Table of mean nearest-neighbour distance and net spin moment per atom for crystals of three elements

Calculations with PBEsol in VASP gave the mean nearest-neighbour distance and net spin moment per atom shown here. The table contains 14 crystals of three elements. No calculation was needed for the mean atomic mass. The formula determines it.

| crystal | structure | mean atomic mass (u) | mean nearest-neighbour distance (Å) | net moment per atom (μB) |
|---|---|---|---|---|
| Fe3PO7 | R3m | 28.23 | 1.740 | 1.36 |
| NaMn4O8 | R-3m | 28.52 | 1.947 | 0.85 |
| Hf3VO8 | Immm | 59.53 | 1.988 | 0.08 |
| TiCr4C5 | R-3m | 31.59 | 2.031 | 0.42 |
| SrTi3O6 | P4/mmm | 32.72 | 2.063 | 0.18 |
| CrMo2N3 | R-3 | 47.65 | 2.070 | 0.07 |
| SrRuO3 | Pnma | 47.34 | 2.074 | 0.38 |
| MnMo3P4 | P-6m2 | 58.34 | 2.373 | 0.07 |
| FeCo2Ni5 | Pm | 58.40 | 2.440 | 1.11 |
| Fe3RuW2 | Ama2 | 106.05 | 2.449 | 0.37 |
| Mn2SeS | P-6m2 | 55.23 | 2.487 | 0.00 |
| Co3Rh2Ir | Cm | 95.81 | 2.524 | 0.93 |
| Fe2Ni3Pt3 | Pmmm | 109.13 | 2.557 | 1.17 |
| NiAg2Ru | Heusler | 93.88 | 2.664 | 0.58 |

The net spin moment per atom ranges from 0.00 μB for Mn2SeS to 1.36 μB for Fe3PO7. The net spin moment per atom varies without a clear pattern when the crystals are compared by mean atomic mass.